Calculated density of states near the Fermi level and bulk modulus of crystals of three elements

Listed below are 9 crystals of three elements with their density of states near the Fermi level and bulk modulus, all calculated with HSEsol using the unnamed code.

| crystal | DOS within 0.2 eV of the Fermi level (states/eV per atom) | bulk modulus (GPa) |
|---|---|---|
| Ta6AlNi (Pm-3) | 1.040 | 209.36 |
| CuPd2Sn (P4/mmm) | 0.312 | 167.33 |
| InNiSn (half-Heusler) | 0.265 | 105.32 |
| Y3CdN (Pm-3m) | 0.458 | 91.89 |
| Y3ZnN (Pm-3m) | 0.595 | 90.01 |
| MgScCu2 (Heusler) | 0.543 | 84.94 |
| InAuSn (half-Heusler) | 0.278 | 79.30 |
| Y3MgN (Pm-3m) | 0.947 | 78.06 |
| InCuSn (half-Heusler) | 0.309 | 72.78 |

Among these crystals, the density of states near the Fermi level is highest for Ta6AlNi (1.040 states/eV per atom) and lowest for InNiSn (0.265 states/eV per atom). The table shows no clear relation between the bulk modulus and the density of states near the Fermi level. With a bulk modulus of 79.30 GPa, InAuSn is close to Y3MgN at 78.06 GPa. The density of states near the Fermi level of InAuSn, 0.278 states/eV per atom, differs clearly from the 0.947 states/eV per atom of Y3MgN. For the 4 crystals that contain tin, the mean density of states near the Fermi level is 0.291 states/eV per atom, against 0.717 states/eV per atom for the rest.